**Density, mean nearest-neighbour distance and formation energy for a set of crystals that contain platinum**

The density, mean nearest-neighbour distance and formation energy listed here for 15 crystals that contain platinum are calculated values. We obtained them with SevenNet-0 in SevenNet 0.13.0. No calculation went into the mean atomic mass. It is derived from the formula of each crystal.

```json
[
  {"crystal": "Co3Cu4Pt (P3m1)", "density (g/cm³)": 10.7, "mean nearest-neighbour distance (Å)": 2.5150, "mean atomic mass (u)": 78.26, "formation energy (eV/atom)": 0.0627},
  {"crystal": "PtSi (rock salt)", "density (g/cm³)": 11.7, "mean nearest-neighbour distance (Å)": 2.5140, "mean atomic mass (u)": 111.58, "formation energy (eV/atom)": -0.4042},
  {"crystal": "Al2NiPt (Pmn2_1)", "density (g/cm³)": 9.1, "mean nearest-neighbour distance (Å)": 2.5179, "mean atomic mass (u)": 76.93, "formation energy (eV/atom)": -0.8162},
  {"crystal": "Co4PdPt2Ir (P2/m)", "density (g/cm³)": 14.3, "mean nearest-neighbour distance (Å)": 2.6155, "mean atomic mass (u)": 115.57, "formation energy (eV/atom)": 0.0131},
  {"crystal": "Fe3Co2Pt (P-3m1)", "density (g/cm³)": 10.8, "mean nearest-neighbour distance (Å)": 2.4214, "mean atomic mass (u)": 80.08, "formation energy (eV/atom)": -0.1116},
  {"crystal": "PtSi (zinc blende)", "density (g/cm³)": 9.1, "mean nearest-neighbour distance (Å)": 2.3626, "mean atomic mass (u)": 111.58, "formation energy (eV/atom)": -0.3104},
  {"crystal": "YAlPt2P (P4/nmm)", "density (g/cm³)": 9.6, "mean nearest-neighbour distance (Å)": 2.6181, "mean atomic mass (u)": 107.40, "formation energy (eV/atom)": -1.0043},
  {"crystal": "PtBi2 (Pa-3)", "density (g/cm³)": 12.8, "mean nearest-neighbour distance (Å)": 2.8247, "mean atomic mass (u)": 204.35, "formation energy (eV/atom)": -0.2430},
  {"crystal": "NiPt6Si (P4/mmm)", "density (g/cm³)": 17.8, "mean nearest-neighbour distance (Å)": 2.7431, "mean atomic mass (u)": 157.16, "formation energy (eV/atom)": -0.2133},
  {"crystal": "Cr3Pt (Pm-3n)", "density (g/cm³)": 11.4, "mean nearest-neighbour distance (Å)": 2.4060, "mean atomic mass (u)": 87.77, "formation energy (eV/atom)": -0.1074},
  {"crystal": "PtIrWMo (Pmm2)", "density (g/cm³)": 18.0, "mean nearest-neighbour distance (Å)": 2.7568, "mean atomic mass (u)": 166.77, "formation energy (eV/atom)": -0.3979},
  {"crystal": "FePt (CsCl type)", "density (g/cm³)": 14.5, "mean nearest-neighbour distance (Å)": 2.6510, "mean atomic mass (u)": 125.46, "formation energy (eV/atom)": -0.1130},
  {"crystal": "Pd7PtMo4 (C2)", "density (g/cm³)": 12.0, "mean nearest-neighbour distance (Å)": 2.7130, "mean atomic mass (u)": 110.32, "formation energy (eV/atom)": -0.1799},
  {"crystal": "Al2NiCuPt (P3m1)", "density (g/cm³)": 8.3, "mean nearest-neighbour distance (Å)": 2.4647, "mean atomic mass (u)": 74.26, "formation energy (eV/atom)": -0.5753},
  {"crystal": "Ni3Pd2Pt2IrSi4 (Pm)", "density (g/cm³)": 11.2, "mean nearest-neighbour distance (Å)": 2.3507, "mean atomic mass (u)": 90.30, "formation energy (eV/atom)": -0.6260}
]
```

The mean nearest-neighbour distance ranges from 2.3507 Å for Ni3Pd2Pt2IrSi4 to 2.8247 Å for PtBi2. As a rule, the mean nearest-neighbour distance is larger where the mean atomic mass is higher. This is a tendency, not a strict law. PtSi (zinc blende) and Al2NiPt are an example where the tendency fails: the mean atomic mass of PtSi (zinc blende) is higher (111.58 u against 76.93 u), and still its mean nearest-neighbour distance, 2.3626 Å, is smaller than the 2.5179 Å found for Al2NiPt.